## Table of density and band gap for a set of crystals that contain arsenic

This report covers 16 crystals that contain arsenic. Their density and band gap were obtained from PBEsol+D3(BJ) calculations carried out in VASP 6.6.1 and are given in the following table. The mean atomic mass is given by the composition and is therefore independent of the calculations reported here. It is generally the case that PBEsol+D3(BJ) gives band gaps smaller than those measured. Calculations of this type do not indicate whether each of these crystals can be synthesised. Some are known only on paper.

| crystal | density (g/cm³) | mean atomic mass (u) | band gap (eV) |
|---|---|---|---|
| ZnGeAs2 (I-42d) | 5.5 | 71.96 | 0.310 |
| BeGeAs2 (I-42d) | 5.0 | 57.87 | 0.472 |
| AlInSbAs (R3m) | 5.1 | 84.62 | 0.000 |
| Al2In2SbAs3 (Pm) | 5.0 | 78.77 | 0.484 |
| ZnCdAsCl (R3m) | 4.7 | 72.04 | 0.000 |
| AlBSbAs (Pmm2) | 4.9 | 58.62 | 0.000 |
| CdGeAs2 (I-42d) | 5.7 | 83.72 | 0.000 |
| Al4As3P (Pmm2) | 3.5 | 45.46 | 1.142 |
| GaAs (zinc blende) | 5.5 | 72.32 | 0.650 |
| Al4As3P (Amm2) | 3.5 | 45.46 | 1.130 |
| Ga2In2SbAs3 (Pm) | 5.7 | 89.45 | 0.000 |
| ZnCdAsBr (R3m) | 5.1 | 83.15 | 0.000 |
| Al3InAs4 (P-43m) | 4.4 | 61.93 | 1.471 |
| Al2BAs3 (P3m1) | 4.1 | 48.26 | 0.463 |
| AlIn3As4 (P-43m) | 5.4 | 83.89 | 0.367 |
| GaInSbAs (Pmm2) | 5.8 | 95.31 | 0.000 |

In general, the higher the mean atomic mass, the higher the density, with some exceptions. This does not hold for AlInSbAs and ZnGeAs2. The mean atomic mass is 84.62 u for AlInSbAs and 71.96 u for ZnGeAs2, while the density is 5.1 g/cm³ and 5.5 g/cm³, so the density of AlInSbAs is lower.

The atoms of AlInSbAs are heavier than those of ZnGeAs2. They also occupy more space (27.8 Å³ against 21.8 Å³ per atom), and this accounts for the lower density of AlInSbAs. The 3 crystals that contain gallium have a mean density of 5.7 g/cm³, compared with 4.8 g/cm³ for the others.